### The electron affinity, mean nearest-neighbour distance, surface energy and band gap of films that contain zinc

We calculated the electron affinity, mean nearest-neighbour distance, surface energy and band gap for 11 films that contain zinc with PBE in GPAW 26.7.0, and the results are listed below.

```
crystal,crystal structure,film,electron affinity (eV),mean nearest-neighbour distance (Å),surface energy (J/m²),band gap (eV)
ZnSnN2(11-20),R3m,6.8 Å,4.940,1.9945,1.161,0.3
Zn3Te2S(100),I-4m2,6.3 Å,3.843,2.4781,0.278,1.4
Mg2ZnO3(001),Immm,4.5 Å,3.503,2.0954,2.159,0.4
ZnS(10-10),P6_3mc,7.8 Å,4.190,2.2385,0.732,0.9
ZnTe(10-10),wurtzite,3.8 Å,3.325,2.5996,0.179,2.1
ZnIn2Se4(101),I-42m,10.5 Å,4.715,2.5029,0.412,1.0
Cs2CaZnBr6(110),Fm-3m,11.8 Å,3.633,2.8332,0.199,2.6
MgZnO2(11-20),R3m,8.2 Å,3.608,1.9367,1.095,1.9
ZnSe(110),zinc blende,10.1 Å,3.966,2.4387,0.321,1.7
ZnCd2Se3(100),I-4m2,4.3 Å,3.775,2.5052,0.221,1.9
Zn3Se2S(10-10),P6_3mc,6.9 Å,3.838,2.3564,0.288,1.9
```

There is a tendency here: a larger band gap usually goes along with a lower surface energy. Here is one case that does not fit: the band gap is 1.9 eV for MgZnO2(11-20) and 1.4 eV for Zn3Te2S(100), while the surface energy is 1.095 J/m² for MgZnO2(11-20) and 0.278 J/m² for Zn3Te2S(100), so MgZnO2(11-20) has the higher surface energy of the two. The largest band gap belongs to Cs2CaZnBr6(110) (2.6 eV), and the smallest to ZnSnN2(11-20) (0.3 eV).